Calculated minimum direct gaps for crystals of space group Amm2

We consider 10 crystals of space group Amm2. Their minimum direct gaps were calculated with VASP 6.6.1 at the HSEsol level and are listed below. All structures were first relaxed with r2SCAN, and the calculations were then performed on them. The mean atomic mass is included for reference. It is derived from the formula, not from the calculations.

```
crystal    minimum direct gap (eV)  mean atomic mass (u)
BaCaTi2O6                     3.79                    37
Zr3TiO8                       4.42                    37
KYZr2O6                       5.67                    41
BaTi2SnO6                     3.04                    45
KScHf2O6                      5.49                    54
KYHf2O6                       5.96                    58
Hf3TiO8                       4.39                    59
ScNbPb2O6                     3.79                    65
Hf3SnO8                       4.60                    65
Ba2NbBiO6                     1.45                    67
```

KYHf2O6 shows the largest minimum direct gap in the table (5.96 eV), while the smallest belongs to Ba2NbBiO6 (1.45 eV). Sorting the crystals by mean atomic mass gives no recognizable order in the minimum direct gap. Averaged over the 3 crystals that contain barium, the minimum direct gap is 2.76 eV. For the remaining crystals the mean is 4.90 eV.